**Band gap, mean nearest-neighbour distance and lattice parameter c of crystals of space group Cmcm that contain bismuth**

Calculations with PBE in CP2K gave the band gap, mean nearest-neighbour distance and lattice parameter c listed here for 7 crystals of space group Cmcm that contain bismuth.

| crystal | band gap (eV) | mean nearest-neighbour distance (Å) | c (Å) |
|---|---|---|---|
| CaBi2 | 0.000 | 3.31 | 4.61 |
| LiBi2 | 0.000 | 3.28 | 4.69 |
| ScBiSeO2 | 0.955 | 2.35 | 5.38 |
| MgBi2 | 0.000 | 3.17 | 5.61 |
| PbBiClO2 | 1.933 | 2.53 | 5.70 |
| K2AgBi | 0.748 | 3.26 | 6.52 |
| K2AuBi | 0.910 | 3.17 | 6.97 |

Crystals with a larger band gap mostly have a smaller mean nearest-neighbour distance. Compare K2AgBi and MgBi2: the band gap is 0.748 eV for K2AgBi and 0.000 eV for MgBi2, while the mean nearest-neighbour distance is 3.26 Å and 3.17 Å. So the crystal with the larger band gap here has the larger mean nearest-neighbour distance. With PBE, calculated band gaps usually fall below measured values.